Computed electron affinity and band gap of sheets that contain tin

The electron affinity and band gap of 11 sheets that contain tin, calculated at the LDA level with CP2K, are listed in the table.

```
crystal                       form  electron affinity (eV)  band gap (eV)
SnO                       2 layers                     3.9            0.8
Sc2SnTe4              single layer                     4.8            0.4
SnSb2Te4                  2 layers                     4.5            0.3
Sn2Se3S               single layer                     5.5            0.7
SnSe2                     3 layers                     5.4            0.5
SnS2         turned 180°, S over S                     5.5            1.4
SnF4                      3 layers                     7.8            3.5
GeSnPI                single layer                     4.4            1.0
GeSnSe2S2             single layer                     5.7            0.2
Sn2BiSb3Te8           single layer                     4.5            0.6
TiSn4S10              single layer                     6.0            0.5
```

Within this table, the electron affinity shows no systematic dependence on the band gap. The upper end of the band gap range is occupied by SnF4 (3.5 eV) and the lower end by GeSnSe2S2 (0.2 eV).